**Table of Young's modulus, bulk modulus, net spin moment per atom and volume per atom for crystals of two elements**

For 6 crystals of two elements, the table gives the Young's modulus, bulk modulus, net spin moment per atom and volume per atom as calculated with PBEsol in GPAW.

```
crystal	structure	Young's modulus (GPa)	bulk modulus (GPa)	net moment per atom (μB)	volume per atom (Å³)
TiN	WC type	421.38	277	0.22	9.6
ZnCo	CsCl type	185.64	185	0.31	11.4
HfCo3	Cu3Au type	226.56	207	0.67	12.5
FePd	P4/mmm	234.47	198	1.62	13.3
FeW	CsCl type	174.09	275	0.88	13.3
MnRh	CsCl type	246.82	206	2.01	13.4
```

The net spin moment per atom ranges from 0.22 μB for TiN to 2.01 μB for MnRh. Crystals with a larger volume per atom tend to have a larger net spin moment per atom as well. The volume per atom hardly separates FeW from MnRh, at 13.3 Å³ and 13.4 Å³, while the net spin moment per atom does, at 0.88 μB and 2.01 μB.